For 8 point defects in crystals that contain selenium, PBE calculations in SIESTA 5.4.2 yield the gap between filled and empty levels and maximum atomic spin moment shown in the table. A prior PBEsol relaxation fixes the structures used here.

| crystal | crystal structure | defect | gap between filled and empty levels (eV) | max. spin moment of an atom (μB) |
|---|---|---|---|---|
| InCuSe2 | I-42d | Ti-doped, cell of 32 atoms | 0.00 | 0.9 |
| Zn2Hg2SeS3 | P3m1 | Se-on-Hg antisite (next to 3 S and 1 Se), cell of 32 atoms | 0.16 | 0.9 |
| HfSe2 | – | Se vacancy, sheet, cell of 35 atoms | 0.00 | 0.0 |
| Mo2TeSeS2 | – | 12.5% Fe, sheet | 0.24 | 1.3 |
| Mn2TeSe | R-3m | Se vacancy, cell of 27 atoms | 0.00 | 4.1 |
| Al2GaInSe6 | P1 | 25% Ti | 0.23 | 0.8 |
| ZnCd2Te2Se | Imm2 | V-doped, cell of 30 atoms | 0.02 | 2.8 |
| Li4PbSe2I2 | P4/mmm | 12.5% Sb | 0.10 | 0.4 |

We see no clear trend linking the maximum atomic spin moment to the gap between filled and empty levels in these data.